Computed density, volume per atom and density of states near the Fermi level for a set of crystals of space group Cmmm

The table lists the density, volume per atom and density of states near the Fermi level of 9 crystals of space group Cmmm, which I calculated with LDA in VASP.

```
crystal,density (g/cm³),volume per atom (Å³),DOS within 0.2 eV of the Fermi level (states/eV per atom)
Hf2W,16.3,18.419,1.26
Ag2AuSn3,10.4,20.414,0.38
AuBiH4,9.2,12.363,0.26
In3Ni2Ag,8.9,17.780,0.49
NbRuO4,6.6,10.811,0.67
BaCu3O4,5.7,14.182,0.38
Al2Co,5.1,12.235,0.42
VCoS4,4.3,15.342,0.64
CaYAl8,2.9,19.520,0.49
```

Of all entries, Ag2AuSn3 shows the largest volume per atom, at 20.414 Å³, while the smallest volume per atom belongs to NbRuO4, at 10.811 Å³. There is no clear pattern connecting the volume per atom with the density in these data. I obtain the density by dividing the mean atomic mass (in u) by the volume per atom (in Å³) and multiplying by 1.6605, which gives g/cm³.